Density and formation energy in crystals of four elements

Calculations with LDA in the unnamed plane-wave code give the density and formation energy shown here. The set holds 8 crystals of four elements. Mean atomic mass needs no calculation. The formula alone gives it.

| crystal | density (g/cm³) | mean atomic mass (u) | formation energy (eV/atom) |
|---|---|---|---|
| PtIr4RuSi6 (I-42m) | 11.2 | 102.8 | −0.350 |
| LaAl2BiO6 (P4/mmm) | 8.0 | 49.8 | −3.052 |
| La2Fe3AuSi4 (P-4m2) | 7.8 | 75.5 | −0.665 |
| LaBiTe2O (P4/nmm) | 7.4 | 123.8 | −1.645 |
| In2SiSnO6 (I4/m) | 7.3 | 47.2 | −1.796 |
| Zn2CdHg2Te5 (Cm) | 7.0 | 128.2 | −0.275 |
| ZrSiGe2Te8 (C2/m) | 6.3 | 107.1 | −0.100 |
| Mg3Cd5Te6Se2 (R3m) | 5.2 | 97.4 | −0.592 |

There is a tendency here. Crystals with a higher mean atomic mass mostly show a higher formation energy too. LaBiTe2O goes against this. Its mean atomic mass is higher than that of PtIr4RuSi6, 123.8 u against 102.8 u. Yet its formation energy is lower: −1.645 eV/atom against −0.350 eV/atom. At the top of the range is ZrSiGe2Te8, with the highest formation energy: −0.100 eV/atom. At the bottom is LaAl2BiO6, with −3.052 eV/atom. The 3 crystals that contain oxygen have a mean formation energy of −2.164 eV/atom. The others average −0.396 eV/atom.